# Films that contain strontium: density of states near the Fermi level and work function

The table lists 8 films that contain strontium with their density of states near the Fermi level and work function. All values come from PBEsol calculations run in GPAW.

```
crystal,crystal structure,film,DOS within 0.2 eV of the Fermi level (states/eV per atom),work function (eV)
BaSr(010),–,"13 Å, Ba at the surface",1.2,2.60
SrAlGa(11-20),–,"11 Å, Al at the surface",0.9,3.65
SrLaCd2(110),–,"11 Å, La at the surface",0.9,3.17
SrHfRu4Si4(010),C2/m,4.1 Å,0.8,4.23
SrNi2GeAs(101),–,"8 Å, Ge at the surface",0.4,4.39
Sr4Ca6N5(11-20),–,"9 Å, Sr at the surface",0.4,2.26
Sr5Al12Ga8(100),–,"11 Å, Ga at the surface",0.4,3.70
Ba2SrSi6(010),C2/m,8.0 Å,0.3,3.34
```

In the table, SrNi2GeAs(101) has the largest work function. That value is 4.39 eV. At the other end sits Sr4Ca6N5(11-20), with 2.26 eV. For these crystals, the density of states near the Fermi level and the work function show no clear link.